Calculated surface energy, mean nearest-neighbour distance and work function of films with (100) faces that contain antimony

The table below lists the surface energy, mean nearest-neighbour distance and work function of 9 films with (100) faces that contain antimony, calculated with PBEsol in VASP.

```
crystal         crystal structure    film  surface energy (J/m²)  mean nearest-neighbour distance (Å)  work function (eV)
Ga3Sb2P(100)                 Imm2   6.2 Å                    0.6                                 2.45               4.859
Mn2Sb(100)                 P4/nmm   3.9 Å                    1.3                                 2.63               4.217
Ga2InSb3(100)                Imm2   6.6 Å                    0.5                                 2.68               4.599
Al2InSb3(100)                Imm2   6.7 Å                    0.6                                 2.70               4.852
TaNbSb2(100)                 Imm2   7.4 Å                    1.9                                 2.75               4.408
InAu2Sb(100)                 Pmmn   6.6 Å                    0.8                                 2.76               4.604
Ga2In3Sb5(100)                 C2   5.0 Å                    0.6                                 2.76               4.079
ZrGeSb(100)                P4/nmm   9.5 Å                    1.5                                 2.79               4.146
InSb(100)                    Imm2  14.0 Å                    0.4                                 2.99               4.110
```

Among these crystals, the work function is largest for Ga3Sb2P(100) (4.859 eV) and smallest for Ga2In3Sb5(100) (4.079 eV). As a general tendency, rather than a rule, the crystals with a larger work function are those with a smaller mean nearest-neighbour distance. The tendency does not hold for InAu2Sb(100) and Mn2Sb(100). The work function is 4.604 eV for InAu2Sb(100) and 4.217 eV for Mn2Sb(100), but the mean nearest-neighbour distance of InAu2Sb(100), 2.76 Å, is larger than the 2.63 Å of Mn2Sb(100).